# The mean nearest-neighbour distance, formation energy, maximum zone-centre phonon frequency without LO shift and density of crystals of space group Cmmm

Using SevenNet 0.13.0 and SevenNet-0, we calculated the mean nearest-neighbour distance, formation energy, maximum zone-centre phonon frequency without LO shift and density for 11 crystals of space group Cmmm, and the table shows the results.

| crystal | mean nearest-neighbour distance (Å) | formation energy (eV/atom) | max. phonon at Γ, no LO shift (cm⁻¹) | density (g/cm³) |
|---|---|---|---|---|
| RhIrO4 | 1.978 | -0.8047 | 674.8 | 9.13 |
| Zn2PbO4 | 2.006 | -1.1726 | 516.4 | 7.24 |
| Ba3Zr2HfO9 | 2.284 | -3.3204 | 735.6 | 6.67 |
| Ba3ZrSn2O9 | 2.265 | -2.5913 | 710.8 | 6.56 |
| Ba3Ti2SnO9 | 2.180 | -2.8298 | 678.2 | 6.25 |
| Sr3TiRu2O9 | 2.129 | -2.2533 | 693.0 | 5.83 |
| GePbSe4 | 2.595 | 0.0144 | 205.3 | 5.73 |
| Co3PdSi8 | 2.318 | -0.4249 | 375.4 | 5.13 |
| YSc7N8 | 2.246 | -1.9119 | 674.9 | 4.48 |
| VSnS4 | 2.400 | -0.4128 | 328.3 | 3.90 |
| RbKAl2Br8 | 2.731 | -1.3564 | 369.9 | 3.35 |

Of all the crystals here, RhIrO4 has the highest density (9.13 g/cm³) and RbKAl2Br8 the lowest (3.35 g/cm³). Crystals with a larger mean nearest-neighbour distance tend to have a lower density, though not in every case. Compare Ba3Zr2HfO9 with Sr3TiRu2O9. Ba3Zr2HfO9 has a larger mean nearest-neighbour distance, 2.284 Å against 2.129 Å, and still its density, at 6.67 g/cm³, is higher than that of Sr3TiRu2O9, at 5.83 g/cm³. On average, the density is 6.95 g/cm³ for the 6 crystals that contain oxygen and 4.52 g/cm³ for the others.